Calculated mean nearest-neighbour distance and electron affinity for films that contain oxygen

Using CP2K 2026.2 with PBEsol, the mean nearest-neighbour distance and electron affinity were calculated for 12 films that contain oxygen. The table shows the results.

```
crystal         crystal structure    film  mean nearest-neighbour distance (Å)  electron affinity (eV)
SiO2(100)                P4_12_12   7.5 Å                                 1.63                    2.33
ZnMoO4(110)                  P2/c   7.2 Å                                 1.82                    5.78
ZrGeO4(001)                I4_1/a   5.3 Å                                 1.85                    3.95
Ta2O5(010)                   Cmmm  19.7 Å                                 1.92                    4.66
ZnO(110)                 P4_2/mnm  13.7 Å                                 1.92                    5.16
Sr2InPO6(110)               Fm-3m  10.9 Å                                 1.95                    5.34
SrTa2O6(10-11)              P-31m  10.4 Å                                 1.97                    2.84
HfO2(001)                  rutile   8.0 Å                                 1.98                    1.89
ZnCdO2(010)                Pmc2_1  12.0 Å                                 2.01                    5.24
LaTaO4(010)                Cmc2_1  22.0 Å                                 2.01                    2.99
HfSnO4(100)                  Cmmm  10.2 Å                                 2.03                    6.45
CdO(11-20)               wurtzite   7.3 Å                                 2.14                    5.30
```

Sorting by electron affinity does not bring the mean nearest-neighbour distance into any recognisable order for this set. For the electron affinity, the extremes are HfSnO4(100) at 6.45 eV and HfO2(001) at 1.89 eV.